We calculate the volume per atom and density of 6 crystals of space group Fd-3m that contain lithium with PBE in VASP, and the table below gives the results. Unlike the other columns, the mean atomic mass follows directly from the formula.

```json
[
  {"crystal": "LiRu", "volume per atom (Å³)": 12.7, "mean atomic mass (u)": 54.00, "density (g/cm³)": 7.0},
  {"crystal": "LiTi", "volume per atom (Å³)": 17.2, "mean atomic mass (u)": 27.40, "density (g/cm³)": 2.6},
  {"crystal": "LiNd", "volume per atom (Å³)": 18.6, "mean atomic mass (u)": 75.59, "density (g/cm³)": 6.8},
  {"crystal": "LiIn", "volume per atom (Å³)": 20.5, "mean atomic mass (u)": 60.88, "density (g/cm³)": 4.9},
  {"crystal": "Li2Cd", "volume per atom (Å³)": 21.3, "mean atomic mass (u)": 42.10, "density (g/cm³)": 3.3},
  {"crystal": "KLi", "volume per atom (Å³)": 41.6, "mean atomic mass (u)": 23.02, "density (g/cm³)": 0.9}
]
```

KLi has the largest volume per atom in the table, 41.6 Å³, and LiRu has the smallest volume per atom, 12.7 Å³. Sorting the rows by volume per atom shows that the density mostly drops along the way, so a larger volume per atom tends to mean a lower density. The tendency does not hold for LiIn and LiTi. Although LiIn has the larger volume per atom of the two, 20.5 Å³ against 17.2 Å³, its density of 4.9 g/cm³ is higher than the 2.6 g/cm³ of LiTi. Although LiIn has the larger volume per atom, it is the denser of the two because its atoms are heavier on average, at 60.88 u against 27.40 u for LiTi.